Calculated mean nearest-neighbour distance and layer spacing of sheets that contain molybdenum

The following table collects calculated values of the mean nearest-neighbour distance and layer spacing for 18 sheets that contain molybdenum. Each value was obtained with MACE-MPA-0+D3(BJ), as implemented in MACE 0.3.16.

```
crystal	form	mean nearest-neighbour distance (Å)	layer spacing (Å)
MoS2	4 layers	2.410	6.04
W3MoS8	2 layers	2.404	6.05
WMo2S6	2 layers	2.405	6.12
WMoS4	2 layers	2.402	6.17
W2MoSeS5	2 layers	2.418	6.18
MoSeS	2 layers	2.452	6.24
WMo3Se4S4	2 layers	2.446	6.26
W2MoSe2S4	2 layers	2.433	6.26
Mo2SeS3	2 layers	2.429	6.27
Mo3Se2S4	2 layers	2.435	6.29
Mo3Te2S4	2 layers	2.477	6.45
Mo4Se7S	2 layers	2.493	6.47
WMoTeS3	2 layers	2.455	6.56
MoSe2	5 layers	2.534	6.57
WMoSe4	3 layers	2.530	6.61
MoTeS	3 layers	2.508	6.82
WMoTe4	2 layers	2.711	7.01
MoTeSe	turned 180°, Te over Se	2.605	7.41
```

The layer spacing ranges from 6.04 Å for MoS2 to 7.41 Å for MoTeSe. Crystals with a larger mean nearest-neighbour distance tend to have a larger layer spacing as well. The tendency does not hold for MoS2 and WMoS4. Of the two, MoS2 has the larger mean nearest-neighbour distance, at 2.410 Å compared with 2.402 Å. Its layer spacing, however, is smaller: 6.04 Å compared with 6.17 Å. The 14 crystals that contain sulfur have a mean layer spacing of 6.30 Å. For the others, the mean is 6.90 Å.